Crystals with the Heusler structure and their elastic constant C44, elastic constant C12 and density of states near the Fermi level

The table lists elastic constant C44, elastic constant C12 and density of states near the Fermi level for 6 crystals with the Heusler structure. All values were calculated with LDA in the unnamed code.

| crystal | C44 (GPa) | C12 (GPa) | DOS within 0.2 eV of the Fermi level (states/eV per atom) |
|---|---|---|---|
| AlOs2Mo | 146.94 | 246.49 | 0.58 |
| MnGaCo2 | 166.88 | 212.74 | 0.51 |
| AlCo2Mo | 121.24 | 244.28 | 1.14 |
| AlRu2Mo | 121.31 | 228.47 | 0.88 |
| MnCo2Si | 163.84 | 211.64 | 0.37 |
| Ti2AlMo | 48.37 | 140.89 | 0.72 |

AlCo2Mo and MnCo2Si mark the two ends of the range in density of states near the Fermi level, with 1.14 states/eV per atom and 0.37 states/eV per atom. As a rule, the entries with a higher elastic constant C44 are those with a lower density of states near the Fermi level. MnGaCo2 and MnCo2Si go against this: MnGaCo2 has the higher elastic constant C44 of the two (166.88 GPa against 163.84 GPa), yet its density of states near the Fermi level is higher, 0.51 states/eV per atom against 0.37 states/eV per atom.